Calculated estimated Vickers hardness and elastic constant C11 of crystals of three elements

Below are 11 crystals of three elements with their estimated Vickers hardness and elastic constant C11, each calculated in UPET 0.3.1 using PET-MAD-S 1.6.

| crystal | structure | estimated Vickers hardness (GPa) | C11 (GPa) |
|---|---|---|---|
| Ga3InSb4 | P-4m2 | 3.9 | 85 |
| AlGa2Sb3 | I-4m2 | 4.1 | 92 |
| AlIn2As3 | I-4m2 | 4.5 | 106 |
| InBSb2 | P-4m2 | 4.6 | 94 |
| Al5As4P | R3m | 6.2 | 133 |
| Al3P2N | P3m1 | 8.2 | 157 |
| Si7Ge3C4 | R3m | 11.5 | 201 |
| InAlN2 | P-4m2 | 13.6 | 324 |
| Ga3InN4 | P-43m | 13.9 | 246 |
| Si4SnC5 | I-4m2 | 22.9 | 441 |
| Si5CN8 | I-4 | 26.5 | 419 |

As a rule, where the estimated Vickers hardness is higher, the elastic constant C11 is higher too. Exceptions exist, among them InBSb2 and AlIn2As3. The estimated Vickers hardness of InBSb2 is higher (4.6 GPa versus 4.5 GPa), while its elastic constant C11 is lower (94 GPa versus 106 GPa). At the top in elastic constant C11 stands Si4SnC5 with 441 GPa, at the bottom Ga3InSb4 with 85 GPa.